The density and volume per atom of 10 crystals that contain copper were calculated with EAM, using LAMMPS, and are collected in the table.

```
crystal,structure,density (g/cm³),volume per atom (Å³)
NiCu9Pt2,P4/mmm,12.1,11.688
NiCu2Pt,C2/m,13.5,11.711
Cu2Pt,cubic Laves,14.6,12.240
Al6CuPt2,I4/mmm,6.7,16.945
CuAg,C2/m,9.6,14.828
TaAlCuPt,F-43m,12.5,15.547
Al2Cu2Ag2Au3,P3m1,11.3,16.096
ZrTiCu2,P4/mmm,7.2,15.339
Cu3Pt,P-6m2,13.0,12.325
Zr2Cu,C2/m,7.0,19.507
```

The volume per atom tends to fall as the density rises. Compare Cu2Pt with NiCu9Pt2: the density is 14.6 g/cm³ and 12.1 g/cm³ respectively, so Cu2Pt has the higher density, yet its volume per atom is larger (12.240 Å³ against 11.688 Å³). Density is mass per volume, and here the mass decides it: an average of 107 u per atom in Cu2Pt against 85 u in NiCu9Pt2. Hence Cu2Pt is denser despite its larger volume per atom. Averaged over the 6 crystals that contain platinum, the volume per atom is 13.409 Å³, against 16.442 Å³ for the rest. At 19.507 Å³, the volume per atom of Zr2Cu is the largest in the table. That of NiCu9Pt2, 11.688 Å³, is the smallest.